### Table of crystals of space group P2_13 with their Debye temperature and Poisson's ratio

Here are 10 crystals of space group P2_13 with their Debye temperature and Poisson's ratio. The values come from PBEsol calculations run in Quantum ESPRESSO. The mean atomic mass column comes straight from the formula, not from the calculations.

```
crystal	mean atomic mass (u)	elastic Debye temperature (K)	Poisson's ratio
NaO3F	18.0	289	0.3330
GaPd	88.1	329	0.3373
AlPt	111.0	346	0.3239
HfSO	75.5	366	0.3227
GaRh	86.3	375	0.3301
AlPd	66.7	418	0.3122
ZrSO	46.4	443	0.3308
AlRu	64.0	460	0.3187
RuSi	64.6	519	0.2917
CoSi	43.5	652	0.2757
```

The highest Poisson's ratio here belongs to GaPd, at 0.3373. The lowest Poisson's ratio belongs to CoSi, at 0.2757. There is a general tendency for the Poisson's ratio to be lower where the Debye temperature is higher, with some exceptions. ZrSO doesn't fit that tendency. Its Debye temperature is higher than that of HfSO (443 K against 366 K), yet its Poisson's ratio is higher (0.3308 against 0.3227).